For 8 sheets that contain selenium, I calculated the layer spacing and density of states near the Fermi level with PBE+D3(BJ) as implemented in VASP. The results are collected in the following table.

```
crystal	form	layer spacing (Å)	DOS within 0.2 eV of the Fermi level (states/eV per atom)
PtSe2	5 layers	4.8636	0.201
TiTaSe2S2	2 layers	5.9149	0.443
TaSbSe4	3 layers	6.1955	0.309
TaSe2	turned 180°, Se over a hollow	6.1986	0.781
TiVTe2Se2	2 layers	6.2588	0.543
NiPtSe2	parallel, Se over Ni	6.4926	0.628
TaSeS	turned 180°, Se over S	6.6574	0.795
Cr2SeS2	parallel, S over S	9.9426	0.673
```

There is a general tendency for the density of states near the Fermi level to be higher when the layer spacing is larger. The tendency does not hold for NiPtSe2 and TaSe2. The layer spacing of NiPtSe2 is larger (6.4926 Å, against 6.1986 Å for TaSe2). Its density of states near the Fermi level is lower (0.628 states/eV per atom, against 0.781 states/eV per atom). Although their layer spacings are almost equal, at 6.1955 Å for TaSbSe4 and 6.1986 Å for TaSe2, the density of states near the Fermi level differs clearly: 0.309 states/eV per atom against 0.781 states/eV per atom. Of the crystals in the table, TaSeS has the highest density of states near the Fermi level (0.795 states/eV per atom) and PtSe2 the lowest (0.201 states/eV per atom).